## A survey of crystals of space group C2/m: computed minimum direct gaps

Gathered in the table are 8 crystals of space group C2/m, together with their minimum direct gaps as calculated with the unnamed plane-wave code using HSE06. The structures had been optimised beforehand with rVV10, a different method from that of the present calculations. The mean atomic mass given in the table is not a calculated result but follows directly from the chemical formula.

\begin{tabular}{lrr}
\hline
crystal & mean atomic mass (u) & minimum direct gap (eV) \\
\hline
WMoTe3S & 116 & 1.386 \\
GeSnBi4S8 & 92 & 1.092 \\
GeP & 52 & 1.033 \\
BSbN2 & 40 & 1.436 \\
InBN2 & 38 & 1.034 \\
SiP & 30 & 1.609 \\
AlBN2 & 16 & 4.278 \\
AlB3N4 & 14 & 4.013 \\
\hline
\end{tabular}

The data suggest that the minimum direct gap is generally smaller in crystals whose mean atomic mass is higher. One departure from the trend concerns WMoTe3S and GeP. Although the mean atomic mass of WMoTe3S is higher, at 116 u compared with 52 u, its minimum direct gap is larger, 1.386 eV against 1.033 eV. Those 4 crystals in the table that contain boron show a mean minimum direct gap of 2.690 eV, the rest one of 1.280 eV. The largest minimum direct gap in the set belongs to AlBN2 (4.278 eV), and the smallest to GeP (1.033 eV).